Below are 6 crystals of space group P-62m that contain phosphorus. The band gap, lattice parameter a and bulk modulus shown for them are PBEsol results from the unnamed code.

| crystal | band gap (eV) | a (Å) | bulk modulus (GPa) |
|---|---|---|---|
| Mo6As5P | 0.00 | 5.711 | 207.47 |
| CaLiP | 1.28 | 6.903 | 53.09 |
| Ca3Ag3AsP2 | 0.00 | 6.977 | 75.62 |
| Ca3Ag3SbP2 | 0.00 | 7.115 | 69.78 |
| SrLiP | 1.21 | 7.243 | 46.37 |
| BaLiP | 0.71 | 7.553 | 40.12 |

- The band gap and the bulk modulus tend to go opposite ways. A larger band gap usually comes with a lower bulk modulus. There can be exceptions.
- Not every pair follows this. For CaLiP, the band gap is 1.28 eV, above the 0.71 eV of BaLiP. But the bulk modulus of CaLiP is 53.09 GPa, which is higher than the 40.12 GPa of BaLiP.
- Here is a series where one element moves down a group: CaLiP 1.28 eV, SrLiP 1.21 eV, BaLiP 0.71 eV. The band gap goes down every time.
- Look at the 3 crystals that contain lithium. On average their band gap is 1.07 eV. For the rest it is 0.00 eV.